## Crystals of space group I-4m2: bulk modulus, elastic constant C11 and maximum zone-centre phonon frequency without LO shift

Below are the bulk modulus, elastic constant C11 and maximum zone-centre phonon frequency without LO shift of 13 crystals of space group I-4m2. None of these values is measured: each was calculated with PET-MAD-S 1.6, using UPET 0.3.1.

\begin{tabular}{lrrr}
\hline
crystal & bulk modulus (GPa) & C11 (GPa) & max. phonon at Γ, no LO shift (cm⁻¹) \\
\hline
KAlF4 & 27 & 49.0 & 786.93 \\
Mg3Te2Se & 39 & 62.4 & 305.13 \\
Ga2InBi2P & 45 & 73.9 & 291.69 \\
Zn3Te2Se & 50 & 90.5 & 203.87 \\
Al2GaSbAs2 & 61 & 113.2 & 360.66 \\
Zn5TeSe2S2 & 63 & 111.8 & 302.12 \\
Al5In2As7 & 65 & 119.0 & 384.35 \\
Al5As4P & 70 & 133.2 & 440.76 \\
Zn4HgS5 & 71 & 116.5 & 318.43 \\
Be5TeS4 & 87 & 167.4 & 633.79 \\
NbVC & 185 & 404.5 & 785.41 \\
TiSi4C5 & 201 & 435.5 & 890.92 \\
Ti4CN2 & 204 & 418.3 & 642.11 \\
\hline
\end{tabular}

The elastic constant C11 and the bulk modulus broadly move together. A crystal with a higher elastic constant C11 will usually have a higher bulk modulus, though not always. The trend does not hold everywhere. Compare Al2GaSbAs2 and Zn5TeSe2S2, with an elastic constant C11 of 113.2 GPa and 111.8 GPa respectively. Although Al2GaSbAs2 has the higher elastic constant C11, its bulk modulus of 61 GPa is lower than the 63 GPa found for Zn5TeSe2S2. Ti4CN2 has the highest bulk modulus in the table, at 204 GPa, whereas the lowest bulk modulus belongs to KAlF4, at 27 GPa.

Some of the crystals considered here are hypothetical, and calculations of this sort do not reveal which of them could be made.